Exercise: band gap, mean nearest-neighbour distance and surface energy of films with (100) faces that contain sulfur

The table lists 10 films with (100) faces that contain sulfur together with their band gap, mean nearest-neighbour distance and surface energy. All values were calculated with LDA in CP2K.

| crystal | crystal structure | film | band gap (eV) | mean nearest-neighbour distance (Å) | surface energy (J/m²) |
|---|---|---|---|---|---|
| SnPb2S3(100) | Immm | 8.3 Å | 0.870 | 2.638 | 0.40 |
| ZnCd4Se2S3(100) | Imm2 | 8.2 Å | 1.610 | 2.416 | 0.47 |
| HgSO4(100) | Pmn2_1 | 13.1 Å | 1.466 | 1.610 | 0.48 |
| CaSO4(100) | Cmcm | 3.5 Å | 5.065 | 1.624 | 0.51 |
| Sn2SeS(100) | Pmn2_1 | 8.2 Å | 0.852 | 2.592 | 0.52 |
| Bi2SO2(100) | I4/mmm | 3.8 Å | 1.409 | 2.252 | 0.54 |
| Sc2GeS4(100) | I-4m2 | 7.8 Å | 0.477 | 2.437 | 0.56 |
| GaInSeS(100) | Pmn2_1 | 5.8 Å | 0.598 | 2.360 | 0.72 |
| TlNi2S2(100) | I4/mmm | 5.6 Å | 0.000 | 2.276 | 0.73 |
| CoSbS(100) | Pmn2_1 | 9.1 Å | 0.000 | 2.222 | 1.39 |

Next we compare the surface energy with the band gap. Crystals with a higher surface energy mostly have a smaller band gap. An exception to the trend: CaSO4(100) has a higher surface energy than SnPb2S3(100) (0.51 J/m² against 0.40 J/m²), but a larger band gap (5.065 eV against 0.870 eV). Two crystals can match in the surface energy and still differ in the band gap. For CaSO4(100) and Sn2SeS(100) the surface energies are 0.51 J/m² and 0.52 J/m². The band gaps are 5.065 eV and 0.852 eV. The highest surface energy in the table belongs to CoSbS(100), at 1.39 J/m². The lowest belongs to SnPb2S3(100), at 0.40 J/m².